Below are PBE values of effective electron mass, formation energy, density and mean nearest-neighbour distance for 9 crystals of space group P-6m2 that contain nitrogen, all calculated with Quantum ESPRESSO.

| crystal | electron mass (mₑ) | formation energy (eV/atom) | density (g/cm³) | mean nearest-neighbour distance (Å) |
|---|---|---|---|---|
| AlBN2 | 0.5 | -0.4339 | 2.672 | 1.674 |
| Be2GaN2Cl | 0.7 | -0.4176 | 4.133 | 1.915 |
| Al3InN4 | 0.2 | -0.7378 | 4.513 | 1.997 |
| Ga3InN4 | 0.1 | -0.0260 | 6.253 | 2.011 |
| YBe2N2Cl | 1.1 | -0.9618 | 3.965 | 2.013 |
| ScAlN2 | 0.3 | -1.4111 | 3.492 | 2.045 |
| InAlN2 | 0.1 | -0.2574 | 5.457 | 2.063 |
| MgTiIn2N4 | 0.1 | -0.3736 | 5.466 | 2.087 |
| YAlN2 | 0.1 | -1.0462 | 4.203 | 2.170 |

In most cases, the higher the formation energy, the higher the density. AlBN2 runs against this trend: its formation energy is higher than that of YAlN2 (-0.4339 eV/atom against -1.0462 eV/atom), yet its density is lower (2.672 g/cm³ against 4.203 g/cm³).